## Work function and surface energy for a set of films that contain zirconium

We consider 9 films that contain zirconium. Their work function and surface energy, given in the table, are results of PBEsol calculations carried out in the unnamed plane-wave code.

```
crystal          crystal structure    film  work function (eV)  surface energy (J/m²)
ZrHf2TiN4(010)                C2/m   6.3 Å               3.258                    3.0
ZrPtGe2(100)                Pmn2_1   6.1 Å               4.435                    1.3
ZrHfTiN3(11-20)               P3m1   6.3 Å               3.193                    2.9
ZrTa4C5(100)                  C2/m  18.3 Å               4.468                    3.9
ZrTiSi2Ge2(100)                 C2   6.6 Å               4.139                    1.7
ZrTa(010)                     Cmmm  11.9 Å               4.087                    1.8
ZrCoBC(100)                 P4/nmm   5.0 Å               4.371                    3.2
ZrCo6Si6(10-11)             P6/mmm   7.3 Å               5.032                    2.3
Zr2AlC(10-10)             P6_3/mmc   5.7 Å               4.130                    2.3
```

The work function ranges from 3.193 eV for ZrHfTiN3(11-20) to 5.032 eV for ZrCo6Si6(10-11). No consistent connection between the surface energy and the work function can be discerned in these data. The mean work function is 3.530 eV among the 3 crystals that contain titanium and 4.420 eV among the rest.